This table gives the elastic constant C44 and shear modulus of 18 crystals of space group Fm-3m. The figures were calculated, using SevenNet-0 within SevenNet 0.13.0.

```json
[
  {"crystal": "CaTa2O6", "C44 (GPa)": 69.2, "shear modulus (GPa)": 104.4},
  {"crystal": "CaSb2O6", "C44 (GPa)": 77.5, "shear modulus (GPa)": 101.8},
  {"crystal": "BaCaZr2O6", "C44 (GPa)": 73.5, "shear modulus (GPa)": 86.7},
  {"crystal": "ScPb2SbO6", "C44 (GPa)": 68.6, "shear modulus (GPa)": 74.1},
  {"crystal": "La2ScAlO6", "C44 (GPa)": 59.1, "shear modulus (GPa)": 72.8},
  {"crystal": "HfTiIr6", "C44 (GPa)": 68.3, "shear modulus (GPa)": 61.5},
  {"crystal": "Sr2CuAsO6", "C44 (GPa)": 77.4, "shear modulus (GPa)": 51.7},
  {"crystal": "CoPt7", "C44 (GPa)": 76.3, "shear modulus (GPa)": 49.3},
  {"crystal": "La2AlRuO6", "C44 (GPa)": 42.8, "shear modulus (GPa)": 46.5},
  {"crystal": "NiW3", "C44 (GPa)": 97.2, "shear modulus (GPa)": 43.0},
  {"crystal": "Ba2NaRuO6", "C44 (GPa)": 35.1, "shear modulus (GPa)": 35.2},
  {"crystal": "LaYTi2S6", "C44 (GPa)": 15.1, "shear modulus (GPa)": 28.2},
  {"crystal": "SrNbRu2O6", "C44 (GPa)": 15.5, "shear modulus (GPa)": 26.7},
  {"crystal": "Li3P", "C44 (GPa)": 58.2, "shear modulus (GPa)": 22.1},
  {"crystal": "SrHfRu2O6", "C44 (GPa)": 11.2, "shear modulus (GPa)": 21.0},
  {"crystal": "Li3As", "C44 (GPa)": 39.5, "shear modulus (GPa)": 20.0},
  {"crystal": "TiSnF6", "C44 (GPa)": 2.3, "shear modulus (GPa)": 10.9},
  {"crystal": "K2CoAgF6", "C44 (GPa)": 5.5, "shear modulus (GPa)": 9.7}
]
```

As a general trend, a crystal with a higher elastic constant C44 tends to have a higher shear modulus too. One case running against this is NiW3, whose elastic constant C44 (97.2 GPa) exceeds that of ScPb2SbO6 (68.6 GPa) while its shear modulus (43.0 GPa) is lower than that of ScPb2SbO6 (74.1 GPa).